This table holds the elastic constant C33, minimum optical phonon frequency and elastic constant C12 for 7 crystals of space group R3m. None of it is measured: the numbers were computed with PET-OMat-S, using UPET 0.3.1.

| crystal | C33 (GPa) | min. optical phonon at Γ (cm⁻¹) | C12 (GPa) |
|---|---|---|---|
| Nb4W3 | 289 | 22.3 | 190 |
| AlGa6Sb7 | 96 | 26.4 | 27 |
| ZrHfWMo3 | 300 | 126.1 | 152 |
| ScAlGa2N4 | 463 | 111.2 | 127 |
| Al3In2As3P2 | 127 | 37.6 | 40 |
| TaMoN | 388 | 107.4 | 197 |
| Zn2Ga2C3 | 178 | 78.6 | 112 |

There is a rough trend in the table: a higher minimum optical phonon frequency mostly comes with a higher elastic constant C33. An exception to watch for is Al3In2As3P2. Its minimum optical phonon frequency of 37.6 cm⁻¹ is above the 22.3 cm⁻¹ of Nb4W3, and still its elastic constant C33 (127 GPa) is lower than that of Nb4W3 (289 GPa).